**The maximum atomic spin moments of crystals that contain vanadium**

The table below lists the maximum atomic spin moments of 14 crystals that contain vanadium, as calculated with r2SCAN in VASP 6.6.1. Before these calculations, each structure was relaxed with PBEsol. Do not count the mean atomic mass among the results. You can work it out from the formula. These results say nothing about whether each crystal can be made. A few of them are known only on paper.

```
crystal          structure  max. spin moment of an atom (μB)  mean atomic mass (u)
TiVO4              P-42_1m                               1.0                 27.13
KVF3      cubic perovskite                               2.7                 29.41
VGeO4              P-42_1m                               1.0                 31.26
HfTiV2O8              C222                               1.1                 38.02
HfV3O8                C2/m                               1.1                 38.28
VS2                   Pa-3                               1.8                 38.35
NbV2MoO6                R3                               1.9                 38.67
HfV2MoO8              C222                               1.6                 42.03
TiNb2VS8                Cm                               1.6                 45.09
HfNb2VO8              P2/m                               2.0                 45.27
HfVO4               P2_1/c                               1.0                 48.90
Zr4HfVN6                Pm                               0.0                 56.53
HfVS4                   Pc                               1.3                 59.61
KVSe2                  R3m                               1.9                 62.00
```

Now compare maximum atomic spin moment and mean atomic mass. In this table there is no clear relation between them.